Computed values of volume per atom and density for crystals of two elements

The volume per atom and density of 16 crystals of two elements were obtained from PBEsol calculations run in the unnamed code, and the results are tabulated here. The mean atomic mass was taken from the formula and was not calculated.

| crystal | volume per atom (Å³) | density (g/cm³) | mean atomic mass (u) |
|---|---|---|---|
| NiO2 (P6_3/mmc) | 12.1 | 4.14 | 30.23 |
| BaSi3 (P4mm) | 21.5 | 4.28 | 55.40 |
| ZrSi2 (P6/mmm) | 16.3 | 5.02 | 49.13 |
| InSe (P3m1) | 29.7 | 5.42 | 96.90 |
| TeO2 (P4_12_12) | 14.6 | 6.07 | 53.20 |
| In2O3 (Ia-3) | 13.1 | 7.03 | 55.53 |
| ZrGe (Pnma) | 18.3 | 7.42 | 81.93 |
| Hf2Si3 (P1) | 18.4 | 7.97 | 88.25 |
| MnSn3 (Cu3Au type) | 20.7 | 8.24 | 102.77 |
| HfO2 (P2_12_12) | 11.0 | 10.62 | 70.16 |
| PtSb (P-3m1) | 20.6 | 12.76 | 158.42 |
| VIr (P4/mmm) | 13.5 | 15.00 | 121.58 |
| FePt (P4/mmm) | 13.4 | 15.52 | 125.46 |
| CuPt (R-3m) | 13.4 | 16.02 | 129.31 |
| W3O (Pmm2) | 14.1 | 16.71 | 141.88 |
| GaPt3 (I4/mcm) | 14.8 | 18.43 | 163.74 |

Of the crystals in the table, InSe had the largest volume per atom, at 29.7 Å³, and HfO2 the smallest, at 11.0 Å³. No clear relation between the density and the volume per atom was seen in this table. In these data, density equals the mean atomic mass in u over the volume per atom in Å³. Multiplying by 1.6605 gave the values in g/cm³. Splitting the table into the 5 crystals that contain oxygen and the rest gave mean volumes per atom of 13.0 Å³ and 18.2 Å³.